The table lists the bulk modulus, Young's modulus and volume per atom of 15 crystals that contain lead. All values were calculated with LDA in GPAW.

| crystal | bulk modulus (GPa) | Young's modulus (GPa) | volume per atom (Å³) |
|---|---|---|---|
| PbTiO3 (cubic perovskite) | 205.99 | 269 | 11.746 |
| NbAlPb2O6 (Fm-3m) | 199.82 | 262 | 11.615 |
| Ba2ZrPbO6 (P4/mmm) | 156.13 | 222 | 14.605 |
| HfPdPb (half-Heusler) | 137.20 | 150 | 20.877 |
| Mg3PbS4 (Pm-3m) | 74.94 | 113 | 19.403 |
| LaPdPb2 (P4/mmm) | 80.01 | 75 | 24.352 |
| Mg2SiPbP4 (I-4) | 66.67 | 73 | 22.776 |
| LaPd2Pb (P4/mmm) | 102.99 | 57 | 20.872 |
| YZnPb (half-Heusler) | 64.47 | 53 | 23.388 |
| SnPb3 (Cu3Au type) | 54.53 | 36 | 28.163 |
| SnPb (P4/mmm) | 56.80 | 31 | 27.365 |
| CsPbBr2Cl (P4/mmm) | 26.94 | 26 | 36.901 |
| YCdPb (half-Heusler) | 57.94 | 25 | 26.605 |
| CsPbBr3 (cubic perovskite) | 25.42 | 25 | 38.227 |
| CsPbI3 (cubic perovskite) | 20.50 | 22 | 46.073 |

Crystals with a higher bulk modulus mostly have a higher Young's modulus as well. This is a tendency, not a strict rule. An exception appears with LaPd2Pb and Mg3PbS4. Of the two, LaPd2Pb has the higher bulk modulus: 102.99 GPa versus 74.94 GPa. Its Young's modulus, however, is lower: 57 GPa versus 113 GPa. YCdPb and SnPb3 give another counterexample. Here YCdPb has a higher bulk modulus than SnPb3, at 57.94 GPa versus 54.53 GPa. But the Young's modulus of YCdPb is lower, at 25 GPa versus 36 GPa.